The following data cover 20 crystals that contain germanium. For each, the table gives the formation energy, shear modulus and elastic constant C13, calculated with PET-OMAD-S in UPET.

| crystal | structure | formation energy (eV/atom) | shear modulus (GPa) | C13 (GPa) |
|---|---|---|---|---|
| LaSiGe | P6_3/mmc | -0.64 | 30.26 | 46.4 |
| Ge3SnSe2S6 | R-3m | -0.29 | 31.48 | 21.6 |
| Pt6Si2Ge | P-6 | -0.58 | 45.65 | 181.4 |
| NbGe2 | I4/mmm | -0.36 | 94.70 | 75.4 |
| Ba3Ge2 | P4_32_12 | -0.56 | 16.16 | 20.8 |
| Mg5Ge3H | I4/mcm | -0.22 | 28.91 | 37.4 |
| MgGeN2 | I-42d | -0.69 | 76.63 | 131.6 |
| ZnGeSb2 | I-42d | 0.02 | 24.81 | 38.5 |
| Si7GeC8 | R3m | -0.18 | 169.35 | 60.7 |
| Si9Ge | R3m | 0.00 | 49.44 | 44.6 |
| Si3Ge11 | R3m | 0.01 | 42.20 | 33.7 |
| Si5Ge2Sn3 | R3m | 0.12 | 21.40 | 43.3 |
| SrCuGe3 | I4mm | -0.39 | 26.44 | 47.5 |
| Si2Ge2SnC | I-4m2 | 0.36 | 31.16 | 73.5 |
| TaW4Si9Ge | I4mm | -0.41 | 154.75 | 101.1 |
| Sr5Ge3H | I4/mcm | -0.59 | 20.73 | 22.2 |
| HfTi3Ge2 | I4mm | -0.70 | 56.69 | 76.9 |
| Ge2Pb5C3 | R3m | 1.09 | 17.49 | 41.1 |
| Be2GeSnP4 | I-4 | -0.25 | 50.00 | 55.6 |
| Zr2Ge2SeS | P4mm | -1.20 | 68.81 | 67.4 |

The elastic constant C13 and the shear modulus tend to go together here. Where the elastic constant C13 is higher, the shear modulus is mostly higher as well. Compare Pt6Si2Ge with Si7GeC8: the elastic constant C13 of Pt6Si2Ge is higher (181.4 GPa against 60.7 GPa), while its shear modulus is lower (45.65 GPa against 169.35 GPa). This runs against the tendency. The elastic constant C13 ranges from 20.8 GPa for Ba3Ge2 to 181.4 GPa for Pt6Si2Ge.